## Net spin moments per atom for a set of crystals that contain calcium

The net spin moments per atom listed here for 6 crystals that contain calcium are calculated values (PBE, SIESTA). The mean atomic mass is not a calculated result but follows from the formula.

```
crystal     structure  mean atomic mass (u)  net moment per atom (μB)
CaCdCoAs2       I-4m2                 72.25                       0.0
SrCaIr2O6        Amm2                 60.81                       0.0
CaCo2P2        I4/mmm                 43.98                       0.2
SrCaScRuO6         R3                 36.97                       0.3
Ca2ScRuO6         R-3                 32.22                       0.3
SrCaCo2O4      I4/mmm                 38.70                       0.5
```

A larger net spin moment per atom generally goes with a lower mean atomic mass here, though not in every case. The tendency fails for SrCaCo2O4 compared with Ca2ScRuO6. Its net spin moment per atom is larger (0.5 μB against 0.3 μB), but its mean atomic mass is higher (38.70 u against 32.22 u).

Whether each of these crystals can actually be made is not settled by such calculations, and some are purely hypothetical.